### Films that contain gallium: ionisation energy, band gap and surface energy

For 10 films that contain gallium, the table lists ionisation energy, band gap and surface energy as calculated at the PBE level in CP2K.

| crystal | crystal structure | film | ionisation energy (eV) | band gap (eV) | surface energy (J/m²) |
|---|---|---|---|---|---|
| GaInBiAs(11-20) | R3m | 6.7 Å | 4.399 | 0.239 | 0.4 |
| AlGaInAs3(010) | Imm2 | 6.2 Å | 5.013 | 0.316 | 0.6 |
| Al2GaInN4(100) | I-4 | 4.6 Å | 4.626 | 0.529 | 2.2 |
| Ga2AsP(11-20) | R3m | 8.0 Å | 5.163 | 1.191 | 0.6 |
| GaIn5P6(10-10) | P31m | 6.2 Å | 5.548 | 1.254 | 0.6 |
| Al3GaIn2N6(10-10) | P31m | 9.9 Å | 5.250 | 1.289 | 1.5 |
| AlGaSe3(010) | Cc | 13.7 Å | 6.061 | 1.414 | 0.4 |
| Al2GaSbAs2(010) | Cm | 4.2 Å | 5.422 | 1.735 | 0.5 |
| Ga3AlN4(010) | Cm | 6.4 Å | 5.877 | 1.938 | 1.8 |
| AlGaO3(11-20) | R-3 | 4.9 Å | 6.756 | 1.965 | 1.5 |

As a rule, a higher ionisation energy goes with a larger band gap in this table, with some exceptions. The tendency does not hold for AlGaInAs3(010) and Al2GaInN4(100). Although AlGaInAs3(010) has the higher ionisation energy, 5.013 eV compared with 4.626 eV, its band gap of 0.316 eV is smaller than the 0.529 eV of Al2GaInN4(100). Taking only the 5 crystals that contain indium, the mean band gap is 0.725 eV, compared with 1.649 eV for all other entries.